### Defect formation energy, maximum shift of a host atom and outward shift of the neighbours in a set of silicon vacancies

This table gathers calculated defect formation energy, maximum shift of a host atom and outward shift of the neighbours for 10 silicon vacancies. The calculations were done in UPET with PET-OMat-S.

```
crystal    crystal structure                                                      defect  defect formation energy (eV)  max. shift of a host atom (Å)  mean outward shift of neighbours (Å)
Si6GeC5                   Cm                  Si vacancy (site 4 of 6), cell of 35 atoms                         4.259                          1.249                                 0.242
Si3GeO8                 Cmmm                  Si vacancy (site 1 of 2), cell of 23 atoms                        13.655                          0.180                                 0.123
Y3Si2I                 P-3m1                                Si vacancy, cell of 23 atoms                         1.805                          0.065                                 0.017
Mn2MoSi              Heusler                                Si vacancy, cell of 31 atoms                         3.891                          0.035                                −0.007
CoNiSi2                 P2_1  Si vacancy (next to 4 Co, 3 Ni and 6 Si), cell of 31 atoms                         0.397                          0.133                                −0.014
NbPt2Si3              Pmc2_1        Si vacancy (next to 4 Nb and 2 Pt), cell of 23 atoms                         2.403                          0.157                                −0.037
Si5Sn                   P31m                  Si vacancy (site 5 of 5), cell of 35 atoms                         3.506                          0.318                                −0.132
Si5Sn3                    P1                  Si vacancy (site 1 of 5), cell of 31 atoms                         0.191                          0.905                                −0.349
Si4GeC3                P-43m                                Si vacancy, cell of 31 atoms                         1.312                          1.788                                −0.420
Si5Ge5Pb2               P3m1                  Si vacancy (site 5 of 5), cell of 35 atoms                        −0.619                          0.474                                −0.431
```

As a rule of thumb for this table, the outward shift of the neighbours is larger in crystals whose defect formation energy is higher. The tendency does not hold everywhere. Compare the Si vacancy in Si5Sn and the Si vacancy in Y3Si2I: the defect formation energy is 3.506 eV for the Si vacancy in Si5Sn and 1.805 eV for the Si vacancy in Y3Si2I, while the outward shift of the neighbours is −0.132 Å for the Si vacancy in Si5Sn and 0.017 Å for the Si vacancy in Y3Si2I, so the outward shift of the neighbours of the Si vacancy in Si5Sn is smaller. The highest defect formation energy belongs to the Si vacancy in Si3GeO8 (13.655 eV). The lowest defect formation energy belongs to the Si vacancy in Si5Ge5Pb2 (−0.619 eV).

All defects are neutral, and their energies refer to atoms exchanged with the pure elements.